### Crystals that contain aluminium, calculated mean nearest-neighbour distance and maximum zone-centre phonon frequency without LO shift

Given below: mean nearest-neighbour distance and maximum zone-centre phonon frequency without LO shift of 16 crystals that contain aluminium. All values were calculated with SevenNet-l3i5, using SevenNet 0.13.0.

```
crystal             mean nearest-neighbour distance (Å)  max. phonon at Γ, no LO shift (cm⁻¹)
AlCu2Rh (P4/mmm)                                  2.554                                   296
Al3InSb2As2 (Pmm2)                                2.597                                   329
AlCo2Ag2Sb (P3m1)                                 2.537                                   329
SrAl4 (I4/mmm)                                    2.806                                   337
Al4CuPt (P4/mmm)                                  2.567                                   343
Ti3Al4Ni2 (C222)                                  2.615                                   344
Al2Mo (Cmmm)                                      2.643                                   366
NbAl (P-3m1)                                      2.815                                   370
Al7As4P3 (C2)                                     2.407                                   412
ScAlGaN3 (Imm2)                                   2.076                                   627
Sc2AlGa3N6 (P2/m)                                 2.147                                   695
Cr2Al2C3 (C2/m)                                   1.982                                   707
BaHfAl2O6 (R32)                                   2.009                                   723
NbAlO4 (P2_1)                                     1.925                                   784
ScAlIn2O6 (P4/mmm)                                2.043                                   792
Al2Ga2GeO8 (C2/m)                                 1.864                                   797
```

Crystals with a larger mean nearest-neighbour distance mostly have a lower maximum zone-centre phonon frequency without LO shift. NbAl and AlCu2Rh go against this. NbAl has the larger mean nearest-neighbour distance (2.815 Å against 2.554 Å), yet its maximum zone-centre phonon frequency without LO shift is higher: 370 cm⁻¹ against 296 cm⁻¹. Likewise, Al2Mo has a larger mean nearest-neighbour distance than AlCo2Ag2Sb (2.643 Å compared with 2.537 Å), whereas its maximum zone-centre phonon frequency without LO shift is higher (366 cm⁻¹ compared with 329 cm⁻¹).